**Table of maximum shift of a host atom and defect formation energy for point defects in crystals that contain silicon**

Calculated values of the maximum shift of a host atom and defect formation energy for 17 point defects in crystals that contain silicon are collected in the table. The calculations used PET-MAD-S 1.6 in UPET 0.3.1.

| crystal | crystal structure | defect | max. shift of a host atom (Å) | defect formation energy (eV) |
|---|---|---|---|---|
| Si5GeSnC5 | Cm | Si vacancy (site 5 of 5), cell of 35 atoms | 1.85 | 0.794 |
| Si4Ge5Sn | Cm | Ge interstitial, cell of 31 atoms | 1.29 | 4.114 |
| Si3C | P-4m2 | C interstitial, cell of 33 atoms | 0.67 | 0.918 |
| SiGe2Sn | R3m | Sn vacancy, cell of 27 atoms | 0.62 | 2.241 |
| Si3Ge4Sn | P3m1 | Ge vacancy (next to 1 Ge and 3 Sn), cell of 31 atoms | 0.42 | 1.021 |
| Si2GeC | Pmm2 | C-on-Si antisite (next to 2 Ge and 2 Si), cell of 32 atoms | 0.30 | 0.201 |
| Zr3HfSi4S4 | I4mm | Si interstitial, cell of 25 atoms | 0.20 | 4.389 |
| SiC | P6_3mc | Si interstitial, cell of 49 atoms | 0.20 | 9.415 |
| ScNbSi2 | Pmc2_1 | Si vacancy (next to 3 Nb, 4 Sc and 2 Si), cell of 31 atoms | 0.17 | 2.246 |
| TaSiC2 | P3m1 | C vacancy (site 6 of 6), cell of 35 atoms | 0.15 | 1.636 |
| NbPd2MoSi2 | Pmn2_1 | Si-on-Nb antisite, cell of 24 atoms | 0.15 | 2.395 |
| Si3Ge | C2/m | Si interstitial, cell of 33 atoms | 0.15 | 4.196 |
| HfTa2Si6 | C222 | Hf vacancy, cell of 35 atoms | 0.15 | 3.971 |
| ZrVSi | P4/nmm | Si vacancy, cell of 23 atoms | 0.06 | 3.796 |
| VWSi2Ge2 | Amm2 | V-on-W antisite, cell of 36 atoms | 0.04 | -0.284 |
| Nb3Si | Pm-3n | Si vacancy, cell of 31 atoms | 0.03 | 2.651 |
| Mo3Si | Pm-3n | Si vacancy, cell of 31 atoms | 0.01 | 4.045 |

In this table, no clear link between the defect formation energy and the maximum shift of a host atom can be seen. For the maximum shift of a host atom, the extremes are the Si vacancy in Si5GeSnC5 at 1.85 Å and the Si vacancy in Mo3Si at 0.01 Å. Defect energies in this section assume neutral defects and atoms exchanged with the pure elements.